# Crystals of space group P-43m: elastic constant C12, band gap and heat capacity at 300 K

Calculated values of elastic constant C12, band gap and heat capacity at 300 K for 7 crystals of space group P-43m are collected in the table. The calculations used PBEsol in Quantum ESPRESSO 7.5. Usually the band gaps from PBEsol fall below the measured ones.

```
crystal,C12 (GPa),band gap (eV),isobaric heat capacity at 300 K (J/(K·mol of atoms))
ScB3N4,206.2,2.8,13.70
InB3N4,187.7,3.4,13.82
ZnCd3S4,57.4,1.2,23.05
GaAl3As4,53.4,1.0,22.41
Ga4SbAs3,46.1,0.0,23.52
Zn3CdTe4,38.5,1.0,24.25
ZnCd3Te4,37.6,0.7,24.35
```

The heat capacity at 300 K and the elastic constant C12 tend to move in opposite directions: a crystal whose heat capacity at 300 K is higher usually has a lower elastic constant C12. ZnCd3S4 runs against this: its heat capacity at 300 K is higher than that of GaAl3As4 (23.05 J/(K·mol of atoms) against 22.41 J/(K·mol of atoms)), yet its elastic constant C12, 57.4 GPa, is higher than the 53.4 GPa of GaAl3As4.